This file holds electronic permittivity, Young's modulus and static permittivity for 7 crystals of three elements. The values come from PBE calculations run in the unnamed code.

| crystal | structure | electronic relative permittivity | Young's modulus (GPa) | static relative permittivity |
|---|---|---|---|---|
| Cs2BrCl | R-3m | 2.44 | 14 | 6 |
| Mg3ZnSe4 | P-43m | 5.23 | 48 | 8 |
| Ga3AlN4 | Pm | 5.56 | 269 | 10 |
| YGaN2 | P-4m2 | 7.14 | 97 | 14 |
| HfPtSi | half-Heusler | 15.65 | 170 | 19 |
| Sc3Al2N5 | C2/m | 8.61 | 365 | 109 |
| Sc2AlN3 | Immm | 9.06 | 359 | 163 |

The highest Young's modulus belongs to Sc3Al2N5 (365 GPa). The lowest Young's modulus belongs to Cs2BrCl (14 GPa). In most cases, the Young's modulus is higher where the static permittivity is higher. This is a tendency, not a rule. Compare YGaN2 and Ga3AlN4. YGaN2 has the higher static permittivity, 14 against 10. But its Young's modulus is lower, 97 GPa against 269 GPa. For the 3 crystals that contain aluminium, the Young's modulus averages 331 GPa. For the remaining crystals it averages 82 GPa.